### Crystals of space group P3m1: minimum direct gap and minimum optical phonon frequency

VASP was used to calculate the minimum direct gap and minimum optical phonon frequency of 10 crystals of space group P3m1 with rev-vdW-DF2, and the results were entered in the table.

```
crystal    minimum direct gap (eV)  min. optical phonon at Γ (cm⁻¹)
CdPb2Cl6                     2.661                               20
ZrSO                         2.102                              205
HfSeS                        1.544                              107
PtSO                         1.187                              353
HfPtSe2S2                    1.028                               27
AlSnPS                       0.730                               69
BAs                          0.682                               30
HfTiS4                       0.477                              -96
GaInN2                       0.234                              103
SnSO                         0.211                              227
```

No crystal in the table exceeded CdPb2Cl6 in minimum direct gap, which came to 2.661 eV, and none fell below SnSO, at 0.211 eV. Between the minimum optical phonon frequency and the minimum direct gap, the table revealed no consistent tendency. A negative entry among the tabulated phonon frequencies marked an imaginary mode and meant that the structure was not stable in this form.